Computed maximum shift of a host atom, density of states near the Fermi level and defect formation energy for a set of point defects in crystals that contain arsenic

We compute the maximum shift of a host atom, density of states near the Fermi level and defect formation energy of 8 point defects in crystals that contain arsenic with PBEsol, using GPAW 26.7.0, and collect the results in the table below.

\begin{tabular}{lrrrrr}
\hline
crystal & crystal structure & defect & max. shift of a host atom (Å) & DOS within 0.4 eV of the Fermi level (states/eV per atom) & defect formation energy (eV) \\
\hline
Nb2AsC & P6\_3/mmc & H interstitial, cell of 33 atoms & 0.153 & 0.4 & 1.1 \\
Zr2As3Se & P4mm & H interstitial, cell of 25 atoms & 0.084 & 0.3 & 0.8 \\
CaLi2ZrAs4 & P4mm & As-on-Li antisite, cell of 32 atoms & 0.144 & 0.3 & 1.4 \\
InB2AsP2 & I-4m2 & P vacancy, cell of 29 atoms & 0.472 & 0.2 & 1.2 \\
Li2Fe2AsP & P4mm & Fe-on-As antisite, cell of 24 atoms & 0.040 & 0.6 & 3.5 \\
YAs & rock salt & As vacancy, cell of 31 atoms & 0.052 & 0.2 & 0.1 \\
As & R-3m & He interstitial, cell of 33 atoms & 0.166 & 0.1 & 1.4 \\
Ga3Sb2As & P3m1 & H interstitial, cell of 25 atoms & 0.484 & 0.1 & 1.2 \\
\hline
\end{tabular}

Of all entries, the H interstitial in Ga3Sb2As shows the largest maximum shift of a host atom, at 0.484 Å, while the Fe-on-As antisite in Li2Fe2AsP shows the smallest maximum shift of a host atom, at 0.040 Å. The density of states near the Fermi level and the maximum shift of a host atom run in opposite directions: where the density of states near the Fermi level is higher, the maximum shift of a host atom is usually smaller. Compared with the As vacancy in YAs, the H interstitial in Nb2AsC has a higher density of states near the Fermi level (0.4 states/eV per atom against 0.2 states/eV per atom), yet a larger maximum shift of a host atom (0.153 Å against 0.052 Å), contrary to the trend.

The defects carry no charge, and we compute their energies with the pure elements as the reservoir for exchanged atoms.